### Results for crystals of space group R3m: longitudinal speed of sound, minimum optical phonon frequency, elastic constant C33 and mean nearest-neighbour distance

For this sheet I ran SevenNet-l3i5 calculations in SevenNet on 11 crystals of space group R3m. The table gives the resulting longitudinal speed of sound, minimum optical phonon frequency, elastic constant C33 and mean nearest-neighbour distance.

<table>
<tr><th>crystal</th><th>longitudinal speed of sound (km/s)</th><th>min. optical phonon at Γ (cm⁻¹)</th><th>C33 (GPa)</th><th>mean nearest-neighbour distance (Å)</th></tr>
<tr><td>Zn2Cd3Te5</td><td>3.2</td><td>22</td><td>67.70</td><td>2.77</td></tr>
<tr><td>Zn5Te4S</td><td>3.8</td><td>30</td><td>86.60</td><td>2.58</td></tr>
<tr><td>Mg2Zn3TeSe4</td><td>4.0</td><td>30</td><td>83.62</td><td>2.54</td></tr>
<tr><td>AlNiAg</td><td>4.7</td><td>76</td><td>201.65</td><td>2.51</td></tr>
<tr><td>MgHgS2</td><td>3.8</td><td>49</td><td>72.28</td><td>2.51</td></tr>
<tr><td>Ti3Co8W</td><td>5.7</td><td>30</td><td>319.34</td><td>2.46</td></tr>
<tr><td>HfNbSiC</td><td>5.7</td><td>129</td><td>260.34</td><td>2.35</td></tr>
<tr><td>Zr2Hf3NO4</td><td>5.6</td><td>43</td><td>329.59</td><td>2.24</td></tr>
<tr><td>TaVSiC</td><td>5.5</td><td>145</td><td>338.42</td><td>2.21</td></tr>
<tr><td>MgSc2O4</td><td>8.0</td><td>99</td><td>190.81</td><td>2.03</td></tr>
<tr><td>Si7GeC8</td><td>10.3</td><td>82</td><td>441.63</td><td>1.90</td></tr>
</table>

In most cases, the crystal with the higher elastic constant C33 has the smaller mean nearest-neighbour distance. One counterexample is Ti3Co8W compared with MgSc2O4. Its elastic constant C33 is higher (319.34 GPa versus 190.81 GPa), while its mean nearest-neighbour distance is larger (2.46 Å versus 2.03 Å). The mean elastic constant C33 is 79.31 GPa among the 3 crystals that contain tellurium and 269.26 GPa among the others. In this table Si7GeC8 has the highest elastic constant C33, 441.63 GPa, and Zn2Cd3Te5 the lowest, 67.70 GPa.

A calculation of this type does not tell me whether a crystal can be made, and some of those listed exist only on paper.